Below you will find 6 films that contain oxygen, together with their work function and maximum atomic spin moment. These numbers were calculated using SIESTA 5.4.2 and vdW-DF-cx. These calculations start from crystal structures that had been relaxed with another method, namely PBEsol.

```
crystal         crystal structure                     film  work function (eV)  max. spin moment of an atom (μB)
NaNiO2(100)                  C2/m                   10.0 Å                4.95                             0.713
VO2(001)                 P4_2/mnm                    7.0 Å                4.59                             0.885
HfVO4(001)                   P2_1                    5.0 Å                2.84                             0.949
TiVO4(100)                P-42_1m                    6.8 Å                5.22                             1.420
Mn2ZnO6(10-10)              P-31m                   12.4 Å                6.87                             2.375
CrAg2O2(10-10)                  –  10 Å, Ag at the surface                4.43                             2.592
```

The largest maximum atomic spin moment in this table is that of CrAg2O2(10-10), 2.592 μB, while the smallest is that of NaNiO2(100), 0.713 μB. If you compare the work function with the maximum atomic spin moment, you will not find any clear pattern here. Splitting the table in two is useful here: the 3 crystals that contain vanadium average 1.085 μB in maximum atomic spin moment, and the others average 1.893 μB.